Maximum atomic spin moment and band gap computed for crystals of four elements

The maximum atomic spin moment and band gap given below for 8 crystals of four elements come from calculations with r2SCAN in GPAW. The column of mean atomic masses is derived from the formulas, not from the calculations.

| crystal | max. spin moment of an atom (μB) | band gap (eV) | mean atomic mass (u) |
|---|---|---|---|
| MnH4Br2O2 (C2/m) | 4.44 | 2.89 | 27.9 |
| Sc2TiFeO6 (Amm2) | 3.45 | 1.09 | 29.0 |
| CrFeNiPt (Pmm2) | 3.11 | 0.00 | 90.4 |
| Na2CrNiF7 (Imma) | 2.77 | 3.00 | 26.3 |
| SrCrInO4 (I4mm) | 2.63 | 0.00 | 45.5 |
| TaCrWN3 (P3m1) | 1.91 | 0.00 | 76.5 |
| Sr2CuWO6 (Fm-3m) | 0.68 | 0.00 | 51.9 |
| Rb2CuBr2Cl2 (Cmce) | 0.54 | 0.80 | 66.5 |

The band gap tends to run against the mean atomic mass, being smaller for most crystals whose mean atomic mass is higher. Rb2CuBr2Cl2 and SrCrInO4 go against this tendency: with a mean atomic mass of 66.5 u, Rb2CuBr2Cl2 exceeds SrCrInO4 (45.5 u) in this respect, yet its band gap, 0.80 eV, is larger than that of SrCrInO4, 0.00 eV.